## Volume per atom and density of crystals of space group P4mm, calculated values

The table below gives the volume per atom and density of 14 crystals of space group P4mm, as calculated with PET-MAD-S 1.6 in UPET 0.3.1. The values of mean atomic mass are taken from the formula of each crystal and were not calculated.

| crystal | volume per atom (Å³) | mean atomic mass (u) | density (g/cm³) |
|---|---|---|---|
| TiGeO3 | 12.8 | 33.70 | 4.4 |
| CrTeO6 | 12.9 | 34.45 | 4.4 |
| SrTiO3 | 11.9 | 36.70 | 5.1 |
| BaCaTiNbO6 | 12.7 | 41.42 | 5.4 |
| KLiHI | 27.6 | 43.49 | 2.6 |
| W3MoO12 | 14.0 | 52.47 | 6.2 |
| TiTaNb2C4 | 11.0 | 57.83 | 8.7 |
| CaZr3Pb2O9 | 14.5 | 58.14 | 6.7 |
| Ta3SbO10 | 18.5 | 58.90 | 5.3 |
| CaIn2Si2 | 28.2 | 65.18 | 3.8 |
| Li2PbAsP | 21.4 | 65.40 | 5.1 |
| BaPd2AsP | 21.6 | 91.21 | 7.0 |
| BeSn2Pb2Te5 | 30.5 | 129.88 | 7.1 |
| Hg3Pb3Se4S2 | 26.1 | 133.61 | 8.5 |

The values of volume per atom lie between 11.0 Å³, found for TiTaNb2C4, and 30.5 Å³, found for BeSn2Pb2Te5. The volume per atom generally increases with the mean atomic mass. Where the mean atomic mass is higher, the volume per atom is for the most part larger too.

An exception is found in TiTaNb2C4 and CrTeO6. The mean atomic mass of TiTaNb2C4 is higher (57.83 u against 34.45 u), but its volume per atom, at 11.0 Å³, is smaller than that of CrTeO6, at 12.9 Å³. The 7 crystals that contain oxygen have a mean volume per atom of 13.9 Å³, while the remaining crystals have a mean of 23.8 Å³.